### Results for crystals of space group P-4m2: lattice parameter a and lattice thermal conductivity at 300 K

This table covers 19 crystals of space group P-4m2. For each of them it gives the lattice parameter a and lattice thermal conductivity at 300 K. The values come from PET-MAD-S 1.6 calculations run in UPET.

| crystal | a (Å) | lattice thermal conductivity at 300 K (W/(m K)) |
|---|---|---|
| MgZnO2 | 3.242 | 41.02 |
| ScAlN2 | 3.260 | 90.23 |
| ScGaN2 | 3.319 | 64.92 |
| ZnCdO2 | 3.362 | 20.51 |
| TiSnC2 | 3.481 | 68.53 |
| YGaN2 | 3.487 | 30.22 |
| GaBAs2 | 3.658 | 63.64 |
| AlBAs2 | 3.661 | 95.42 |
| GaAlP2 | 3.864 | 48.76 |
| Ga4AsP3 | 3.892 | 40.11 |
| Zn2SeS | 3.911 | 19.31 |
| CdZnS2 | 3.955 | 13.46 |
| AlInP2 | 4.016 | 33.84 |
| MgCdS2 | 4.083 | 11.83 |
| CdHgS2 | 4.189 | 1.02 |
| In4AsP3 | 4.210 | 36.21 |
| Mg2TeS | 4.269 | 16.63 |
| MgCdSe2 | 4.273 | 8.74 |
| Mg4Te3Se | 4.473 | 11.54 |

The table shows a tendency. A larger lattice parameter a usually comes with a lower lattice thermal conductivity at 300 K. AlBAs2 and MgZnO2 go against this tendency. AlBAs2 has the larger lattice parameter a, 3.661 Å against 3.242 Å. Yet its lattice thermal conductivity at 300 K is higher, 95.42 W/(m K) against 41.02 W/(m K). A further exception involves GaAlP2 and ZnCdO2. The lattice parameter a is 3.864 Å for GaAlP2 and 3.362 Å for ZnCdO2. So GaAlP2 has the larger lattice parameter a. Its lattice thermal conductivity at 300 K of 48.76 W/(m K) is nevertheless higher than the 20.51 W/(m K) of ZnCdO2.